**Distance to the site's neighbours and change in volume per atom for a set of point defects in crystals that contain zinc**

We calculated the distance to the site's neighbours and change in volume per atom of 11 point defects in crystals that contain zinc. The method was PET-MAD-S 1.6, and the program was UPET.

| crystal | crystal structure | defect | mean distance to neighbours (Å) | change in volume (%) |
|---|---|---|---|---|
| Ta4Zn5 | I4/mmm | 20% Ag | 2.8958 | 2.28 |
| YZn4Au | P6/mmm | 16.7% Ag | 2.9001 | 0.13 |
| ZnSiBiAs | R3m | P-doped, cell of 28 atoms | 2.3432 | -0.77 |
| Zn2CdO3 | P3m1 | In-doped, cell of 36 atoms | 2.0556 | -0.53 |
| ZnCuSe2 | R3m | 25% P | 2.3157 | -3.92 |
| ZnCd2Hg3Se6 | Cm | 8.33% Cl | 2.9477 | 1.30 |
| ZnAl4Pd | I422 | Ga-doped, cell of 24 atoms | 2.6429 | 0.58 |
| MgZn2 | P6_3/mmc | Au-doped, cell of 36 atoms | 3.0380 | -0.43 |
| MgZnCd2Se4 | Amm2 | Na-doped, cell of 32 atoms | 2.6975 | 1.30 |
| ZrZn4As2P2 | P4/mmm | 25% Ge | 2.5683 | -0.72 |
| ZnCu2GeTe4 | I-42m | Si-doped, cell of 32 atoms | 2.5687 | -0.58 |

- The change in volume per atom is largest for Ta4Zn5 with 20% Ag (2.28 %) and smallest for ZnCuSe2 with 25% P (-3.92 %).
- As a rule, the distance to the site's neighbours is larger where the change in volume per atom is larger. The rule does not always hold.
- Au-doped MgZn2 and Na-doped MgZnCd2Se4 are a counterexample. With 1.30 % against -0.43 %, Na-doped MgZnCd2Se4 has the larger change in volume per atom. But its distance to the site's neighbours is smaller: 2.6975 Å, against 3.0380 Å for Au-doped MgZn2.